# Crystals that contain copper: calculated density of states near the Fermi level and mean nearest-neighbour distance

The entries of the following table give the density of states near the Fermi level and mean nearest-neighbour distance of 7 crystals that contain copper, as computed with HISS in the unnamed plane-wave code. The column for the mean atomic mass requires no calculation, as its values are determined by the chemical formula alone.

| crystal | structure | DOS within 0.2 eV of the Fermi level (states/eV per atom) | mean atomic mass (u) | mean nearest-neighbour distance (Å) |
|---|---|---|---|---|
| CuPt8 | I4/mmm | 0.594 | 180 | 2.70 |
| In2Cu | I4/mcm | 0.259 | 98 | 2.77 |
| CuAg2 | I4/mmm | 0.218 | 93 | 2.75 |
| Cu2Ru | CdI2 type | 0.439 | 76 | 2.58 |
| Ti3Cu2W | P4/mmm | 0.824 | 76 | 2.67 |
| SrCuO2 | P4/mmm | 0.135 | 46 | 2.11 |
| NiCuO2 | I4_122 | 0.376 | 39 | 1.88 |

In these crystals, a higher mean atomic mass generally goes along with a larger mean nearest-neighbour distance. A counterexample is provided by CuPt8, whose mean atomic mass of 180 u is higher than the 98 u of In2Cu, while its mean nearest-neighbour distance of 2.70 Å is smaller than that of In2Cu, which is 2.77 Å. Of the crystals listed, In2Cu has the largest mean nearest-neighbour distance (2.77 Å), while the smallest mean nearest-neighbour distance belongs to NiCuO2 (1.88 Å).